Calculated values of formation energy and density for 6 crystals of space group P6_3/mmc that contain nitrogen follow. All runs used PET-OMAD-S in UPET.

| crystal | formation energy (eV/atom) | density (g/cm³) |
|---|---|---|
| CuAgN | 0.7508 | 8.3 |
| NbN | −1.1644 | 8.4 |
| Hf4AlN3 | −1.5644 | 12.1 |
| TiN | −1.6804 | 5.4 |
| YN | −1.7685 | 5.1 |
| ScN | −1.9654 | 3.7 |

Where the density is higher, the formation energy is mostly higher as well. Hf4AlN3 runs against this: its density is higher than that of CuAgN (12.1 g/cm³ against 8.3 g/cm³), but its formation energy is lower (−1.5644 eV/atom against 0.7508 eV/atom). For CuAgN and NbN, the density is close (8.3 g/cm³, 8.4 g/cm³), while the formation energy is not (0.7508 eV/atom, −1.1644 eV/atom).